# Table of mean nearest-neighbour distance, maximum zone-centre phonon frequency without LO shift and density for crystals that contain lithium

I calculated the mean nearest-neighbour distance, maximum zone-centre phonon frequency without LO shift and density of 9 crystals that contain lithium with SevenNet-l3i5 in SevenNet, and the table below lists the results.

```
crystal,structure,mean nearest-neighbour distance (Å),"max. phonon at Γ, no LO shift (cm⁻¹)",density (g/cm³)
Li2NbSbS6,R-3,2.48,343.1,3.5
LiGaSeS,I2_12_12_1,2.38,346.0,3.5
LiInS2,P3m1,2.45,398.4,3.2
LiAu2,CdI2 type,2.81,422.0,13.3
LiGaS2,P3m1,2.30,453.1,2.6
Li2BiSbO4,Pmma,2.16,512.4,6.2
LiAu3O2,R-3m,1.94,658.1,10.7
LiZr2BiO6,P4/mmm,2.23,746.7,5.8
LiHf2AlO6,Pmm2,1.98,819.2,6.3
```

I get the lowest maximum zone-centre phonon frequency without LO shift for Li2NbSbS6 (343.1 cm⁻¹) and the highest maximum zone-centre phonon frequency without LO shift for LiHf2AlO6 (819.2 cm⁻¹). I see a tendency for the maximum zone-centre phonon frequency without LO shift to be lower where the mean nearest-neighbour distance is larger. LiAu2 and LiGaSeS do not fit the trend: mean nearest-neighbour distance 2.81 Å against 2.38 Å, yet maximum zone-centre phonon frequency without LO shift 422.0 cm⁻¹ against 346.0 cm⁻¹, so the maximum zone-centre phonon frequency without LO shift of LiAu2 is higher. I split the table: the 4 crystals that contain oxygen average 684.1 cm⁻¹ in maximum zone-centre phonon frequency without LO shift, the remaining ones 392.5 cm⁻¹.